## Maximum atomic spin moment and density of states near the Fermi level across cobalt vacancies in crystals that contain cobalt

For 9 cobalt vacancies in crystals that contain cobalt, we calculated the maximum atomic spin moment and density of states near the Fermi level. The calculations used r2SCAN and were carried out in the unnamed plane-wave code.

| crystal | crystal structure | defect | max. spin moment of an atom (μB) | DOS within 0.4 eV of the Fermi level (states/eV per atom) |
|---|---|---|---|---|
| TaCo2 | R-3m | Co vacancy (site 2 of 2), +1% biaxial strain in the (111) plane, cell of 23 atoms | 1.59 | 1.1 |
| Co5Ni4 | I4/mmm | Co vacancy (next to 6 Co and 6 Ni), cell of 26 atoms | 2.06 | 1.0 |
| Th2Co17 | R-3m | Co vacancy (site 3 of 4), cell of 37 atoms | 1.94 | 1.0 |
| TaCo4Ir | F-43m | Co vacancy, cell of 23 atoms | 1.88 | 0.9 |
| FeCo2Ni | P3m1 | Co vacancy (next to 9 Co and 3 Fe), cell of 35 atoms | 2.84 | 0.8 |
| Al3FeCo4 | Im-3m | Co vacancy, cell of 31 atoms | 2.88 | 0.5 |
| VAlCo2 | Heusler | Co vacancy, cell of 31 atoms | 1.22 | 0.4 |
| CoPdO2 | R-3m | Co vacancy, cell of 27 atoms | 0.18 | 0.4 |
| TiCoF6 | Fm-3m | Co vacancy, cell of 31 atoms | 2.98 | 0.3 |

The density of states near the Fermi level and the maximum atomic spin moment do not follow each other in any obvious way. Of all the crystals here, the Co vacancy in TiCoF6 has the largest maximum atomic spin moment, at 2.98 μB. The Co vacancy in CoPdO2 has the smallest, at 0.18 μB.